The table below lists the mean nearest-neighbour distance, electron affinity and ionisation energy of 12 films with (11-20) faces, all calculated with PBE in the unnamed plane-wave code.

```
crystal             crystal structure    film  mean nearest-neighbour distance (Å)  electron affinity (eV)  ionisation energy (eV)
CdPbTe2(11-20)                   R-3m   4.5 Å                               2.8672                   3.864                   4.942
Pb4TeSeS2(11-20)                  R3m  11.0 Å                               2.8033                   3.838                   4.647
Ga2BiSb(11-20)                    R3m  11.2 Å                               2.7078                   4.143                   4.242
Al3In2Sb5(11-20)                  R3m   4.5 Å                               2.6862                   3.730                   5.010
HgZnTe2(11-20)                    R3m   9.0 Å                               2.6860                   4.101                   5.129
Cd2TeSe(11-20)                    R3m   9.1 Å                               2.6829                   4.191                   5.500
ZnCd3Te2Se2(11-20)               P3m1   6.7 Å                               2.6261                   3.867                   5.595
Cd3Hg2SeS4(11-20)                 R3m   8.5 Å                               2.5189                   4.615                   5.777
NaLaSeO(11-20)                    R3m  10.0 Å                               2.4600                   2.428                   4.219
CaClF(11-20)                 P6_3/mmc   5.9 Å                               2.3744                   1.878                   6.710
Zn2SeS(11-20)                    P3m1   7.9 Å                               2.3432                   3.730                   5.976
Li2ClF(11-20)                    P3m1  14.2 Å                               1.9610                   1.909                   7.359
```

For mean nearest-neighbour distance, CdPbTe2(11-20) sits at the upper end of the table with 2.8672 Å and Li2ClF(11-20) at the lower end with 1.9610 Å. The ionisation energy and the mean nearest-neighbour distance pull in opposite directions for most of these crystals, a higher ionisation energy generally coming with a smaller mean nearest-neighbour distance. The trend is not without exceptions. The ionisation energy of Al3In2Sb5(11-20) is higher than that of NaLaSeO(11-20), 5.010 eV compared with 4.219 eV, but the mean nearest-neighbour distance of Al3In2Sb5(11-20) is larger: 2.6862 Å against 2.4600 Å.